## Point defects in crystals that contain titanium, density of states near the Fermi level and substitution energy

Calculated with PBEsol in VASP, the density of states near the Fermi level and substitution energy of 17 point defects in crystals that contain titanium are listed here.

| crystal | crystal structure | defect | DOS within 0.4 eV of the Fermi level (states/eV per atom) | substitution energy (eV) |
|---|---|---|---|---|
| Ti8C5 | R-3m | N-doped, cell of 26 atoms | 0.5 | −2.4 |
| TiMoN | Imma | O-doped, cell of 30 atoms | 0.6 | −1.3 |
| Ti2AlN | P6_3/mmc | O-doped, cell of 32 atoms | 0.4 | −1.2 |
| Ti3Se4 | P6_3/m | S-doped, cell of 28 atoms | 0.6 | −0.4 |
| TiNbCo6 | P4/mmm | Ta-doped, cell of 32 atoms | 1.3 | −0.2 |
| ZrTiSi4 | F222 | Ta-doped, cell of 36 atoms | 0.3 | 0.0 |
| HfTiCN | R3m | Ta-doped, cell of 28 atoms | 0.3 | 0.9 |
| TiAl6Mo | C2/m | Sn-doped, cell of 24 atoms | 0.3 | 1.0 |
| TiTaC2 | Pmmn | V-doped, cell of 32 atoms | 0.3 | 1.2 |
| TiAu2 | I4/mmm | Nb-doped, cell of 27 atoms | 0.7 | 1.2 |
| Ti3Al8W | Amm2 | Mn-doped, cell of 36 atoms | 0.5 | 1.2 |
| TiFeO3 | R-3 | Ru-doped, cell of 40 atoms | 0.3 | 1.4 |
| HfTiN2 | P4/mmm | Ta-doped, cell of 32 atoms | 0.4 | 1.5 |
| ZrTiAs2 | P-6m2 | Sn-doped, cell of 32 atoms | 0.4 | 1.8 |
| TiCrN2 | P4/mmm | Ni-doped, cell of 32 atoms | 0.5 | 1.8 |
| Ti3Co3SiGe2 | P-6 | Pb-doped, cell of 27 atoms | 0.7 | 2.3 |
| Ti3CrN4 | P4/mmm | B-doped, cell of 32 atoms | 0.4 | 2.9 |

No clear link between density of states near the Fermi level and substitution energy appears here. At the ends of the substitution energy range stand N-doped Ti8C5, with −2.4 eV, and B-doped Ti3CrN4, with 2.9 eV. Neutral defects only. Their energies are for atoms exchanged with the pure elements.